### Computed electron affinity and minimum direct gap of films that contain arsenic

The table lists 12 films that contain arsenic. For each, it gives the electron affinity and minimum direct gap. The values were calculated with PBE in GPAW. Before these calculations, the structures were relaxed with PBEsol.

```
crystal,crystal structure,film,electron affinity (eV),minimum direct gap (eV)
AlIn2As3(11-20),P3m1,8.4 Å,3.771,1.266
In4SbAsP2(010),Cm,10.7 Å,3.916,0.877
AlIn5As6(010),Cm,12.8 Å,3.978,0.843
GaAs(110),zinc blende,22.0 Å,3.993,0.802
AlInSbAs(11-20),R3m,8.6 Å,4.001,1.089
AlGa2AsP2(010),Cm,7.8 Å,4.186,1.391
InAs(110),zinc blende,12.9 Å,4.239,0.601
LiZnSnAs2(11-20),–,"8 Å, Zn at the surface",4.318,0.377
BiAs(11-20),R3m,16.7 Å,4.387,0.435
Al2AsP(11-20),R3m,11.8 Å,4.422,1.488
BeGeAs2(11-20),P3m1,9.5 Å,4.465,0.709
Cd2As2O7(110),C2/m,5.5 Å,5.309,2.104
```

The electron affinity ranged from 3.771 eV for AlIn2As3(11-20) to 5.309 eV for Cd2As2O7(110). Knowing the electron affinity did not help to predict the minimum direct gap here. The two were not clearly related. Among the crystals that contain indium, 5 in all, the electron affinity averaged 3.981 eV. The remaining crystals averaged 4.440 eV.